Calculations with PBEsol in GPAW 26.7.0 give the minimum direct gaps of 8 crystals of space group R3m that contain sulfur. The table collects the results. The geometries were not relaxed with the same method. They had been relaxed with r2SCAN in advance. One column differs in kind. The mean atomic mass follows from the formula and is not a calculated result.

| crystal | mean atomic mass (u) | minimum direct gap (eV) |
|---|---|---|
| GeSnSeS | 76 | 0.4 |
| AgSbSeS | 85 | 0.9 |
| ZnCdSeS | 72 | 1.0 |
| Zn3CdSe3S | 72 | 1.0 |
| VCu3SeS3 | 52 | 1.3 |
| MgZnSeS | 50 | 1.8 |
| MgZnS2 | 38 | 2.3 |
| ZnBeS2 | 35 | 3.1 |

- Of all entries, ZnBeS2 has the largest minimum direct gap (3.1 eV). At the other end stands GeSnSeS, with 0.4 eV.
- An inverse trend is visible. Crystals with a larger minimum direct gap mostly show a lower mean atomic mass.
- Not every pair follows this. AgSbSeS has a minimum direct gap of 0.9 eV, and GeSnSeS one of 0.4 eV. The mean atomic mass of AgSbSeS is higher, however, at 85 u compared with 76 u.
- We may divide the table into two groups. The 5 crystals that contain zinc have a mean minimum direct gap of 1.8 eV. The others have one of 0.9 eV.

A caution is in order. Calculations like these do not establish that each crystal can be made, and some exist only on paper.